### Films that contain silicon: calculated mean nearest-neighbour distance and surface energy

This memo reports the mean nearest-neighbour distance and surface energy of 17 films that contain silicon. All values were calculated with PET-MAD-S 1.6 using UPET 0.3.1.

```
crystal,crystal structure,film,mean nearest-neighbour distance (Å),surface energy (J/m²)
HfCo2Si2(100),I4/mmm,5.6 Å,2.3144,2.9
TiRu2Si(110),Heusler,10.5 Å,2.5250,2.7
HfMoSi(001),Pnma,16.3 Å,2.5730,2.7
MoSi3C4(11-20),P3m1,6.2 Å,1.8308,2.4
VSi2(0001),P6_422,4.2 Å,2.4288,2.3
ScZr3Si4(100),Imm2,9.5 Å,2.5650,2.3
W3MoSi8(010),Immm,3.9 Å,2.4998,2.1
GeSiC2(11-20),R3m,9.5 Å,1.7123,2.0
WMoSi3Ge(010),Amm2,6.8 Å,2.5527,2.0
ScSi(100),Cmcm,7.9 Å,2.5600,1.9
MoSiGe(100),Cmmm,7.0 Å,2.5665,1.8
WSiGe(110),I4mm,7.0 Å,2.5717,1.8
NbSiC2(10-10),P6_3mc,11.0 Å,1.9138,1.7
TiSi(010),Cmmm,4.1 Å,2.5955,1.3
LaSi(001),Pnma,12.0 Å,2.7874,1.2
SiS2(110),I-42d,11.7 Å,2.0901,0.7
Si2GeC(11-20),R3m,8.5 Å,2.0580,0.6
```

Comparing surface energy with mean nearest-neighbour distance across the table does not reveal a consistent trend. At 2.9 J/m², the surface energy of HfCo2Si2(100) is the highest in this set. That of Si2GeC(11-20), at 0.6 J/m², is the lowest.